The table below lists the electron affinity, ionisation energy and minimum direct gap of 10 films that contain gallium, all calculated with MS2 in GPAW. These calculations start from structures that had already been relaxed, using PBE rather than the method applied here.

\begin{tabular}{lrrrrr}
\hline
crystal & crystal structure & film & electron affinity (eV) & ionisation energy (eV) & minimum direct gap (eV) \\
\hline
Ga4As3P(010) & Cm & 6.0 Å & 4.82 & 5.3 & 0.77 \\
GaPO4(100) & I-4 & 7.5 Å & 5.30 & 8.6 & 3.34 \\
NaGaSe2(101) & I4/mcm & 9.9 Å & 3.26 & 5.6 & 2.44 \\
AlGa2P3(010) & Imm2 & 11.7 Å & 4.35 & 5.8 & 2.05 \\
LiGaS2(110) & I-42d & 10.0 Å & 3.39 & 6.6 & 3.17 \\
Ga2AsP(100) & Pmn2\_1 & 4.0 Å & 3.75 & 5.8 & 2.11 \\
Al4GaAs2P3(100) & Imm2 & 7.9 Å & 4.16 & 5.8 & 1.69 \\
GaP(110) & zinc blende & 5.8 Å & 4.98 & 5.7 & 1.01 \\
Al2GaP3(11-20) & P3m1 & 3.9 Å & 3.68 & 6.2 & 2.61 \\
GaAs(110) & zinc blende & 10.2 Å & 4.17 & 5.1 & 1.21 \\
\hline
\end{tabular}

Of all the crystals in the table, GaPO4(100) has the largest minimum direct gap, at 3.34 eV, and Ga4As3P(010) has the smallest, at 0.77 eV. There is a general tendency in the table for a larger minimum direct gap to go along with a higher ionisation energy.

Compare NaGaSe2(101) and Al4GaAs2P3(100): the minimum direct gap is larger for NaGaSe2(101) (2.44 eV, against 1.69 eV), while the ionisation energy is lower (5.6 eV, against 5.8 eV). Of the crystals in the table, 4 contain arsenic. Their mean minimum direct gap is 1.44 eV, against 2.44 eV for the others.